Net spin moments per atom computed for crystals of space group Imma

What follows are calculated net spin moments per atom for 11 crystals of space group Imma. I did the calculations in Quantum ESPRESSO 7.5 at the PBE level. The mean atomic mass is not something I calculated. It follows directly from the formula.

\begin{tabular}{lrr}
\hline
crystal & mean atomic mass (u) & net moment per atom (μB) \\
\hline
HfFeNi & 97.7 & 0.536 \\
ZrFePd & 84.5 & 0.534 \\
ScCoPd & 70.1 & 0.352 \\
VCrSe4 & 69.8 & 0.537 \\
MnAlInCo & 63.9 & 0.639 \\
MnMoN & 55.0 & 0.325 \\
SrRuO3 & 47.3 & 0.390 \\
MnFeAgO4 & 40.4 & 1.038 \\
LiNbFeO4 & 31.4 & 0.571 \\
VO2 & 27.6 & 0.333 \\
LiMnFeO4 & 26.0 & 0.856 \\
\hline
\end{tabular}

I get the largest net spin moment per atom for MnFeAgO4 (1.038 μB) and the smallest net spin moment per atom for MnMoN (0.325 μB). As far as I can tell, knowing the net spin moment per atom of a crystal in this set tells you little about its mean atomic mass.